The table below lists the Debye temperature, formation energy and density of states near the Fermi level I have calculated so far for 9 crystals of the Cu3Au type, using WC in SIESTA.

```
crystal,elastic Debye temperature (K),formation energy (eV/atom),DOS within 0.2 eV of the Fermi level (states/eV per atom)
CuAg3,265,0.08,0.26
NbZn3,438,-0.16,0.34
BaIn3,188,-0.34,0.62
Fe3Au,308,0.17,0.99
FeAu3,99,0.22,1.41
Pt3Ru,337,0.06,1.50
Pd3Ru,388,0.20,1.53
Ni3Ru,471,0.15,1.78
PdPt3,249,-0.02,1.80
```

I looked for a trend between density of states near the Fermi level and Debye temperature but found none that is clear in these data.